With LDA in VASP 6.6.1, the densities of states near the Fermi level were calculated for 16 crystals that contain oxygen. The results are listed in the table. The crystal structures were relaxed beforehand with r2SCAN. This is a different method. No calculation gives the mean atomic mass. It is read from the formula.

\begin{tabular}{lrr}
\hline
crystal & mean atomic mass (u) & DOS within 0.2 eV of the Fermi level (states/eV per atom) \\
\hline
TaSnPb2O6 (P4/mmm) & 81.0 & 0.36 \\
Ba2IrO4 (I4/mmm) & 75.8 & 0.55 \\
IrO2 (rutile) & 74.7 & 0.48 \\
Sn4C3O (R-3m) & 65.9 & 0.23 \\
Zr3O2 (R-3c) & 61.1 & 0.25 \\
Ba2NbRuO6 (Fm-3m) & 56.5 & 0.43 \\
LaTi2BiO6 (R32) & 54.0 & 0.42 \\
KNb2BiO6 (I-42m) & 53.0 & 0.34 \\
LaLuTi2O6 (I-42m) & 50.6 & 0.58 \\
LaCoO3 (R-3c) & 49.2 & 0.70 \\
SrCuO2 (Cmcm) & 45.8 & 0.76 \\
VWO5 (I4mm) & 45.0 & 0.32 \\
SrCu2O3 (Cmmm) & 43.8 & 0.31 \\
NbCrO4 (I-4m2) & 34.8 & 0.14 \\
TiNbO4 (Cmmm) & 34.1 & 0.59 \\
Mg3CuO4 (Pm-3m) & 25.1 & 0.17 \\
\hline
\end{tabular}

At the top of the range in density of states near the Fermi level stands SrCuO2, with 0.76 states/eV per atom. At the bottom stands NbCrO4, with 0.14 states/eV per atom. In this table, no clear relation is seen between density of states near the Fermi level and mean atomic mass. The crystals that contain lanthanum number 3. A mean density of states near the Fermi level of 0.57 states/eV per atom is found for them, against 0.38 states/eV per atom for the rest.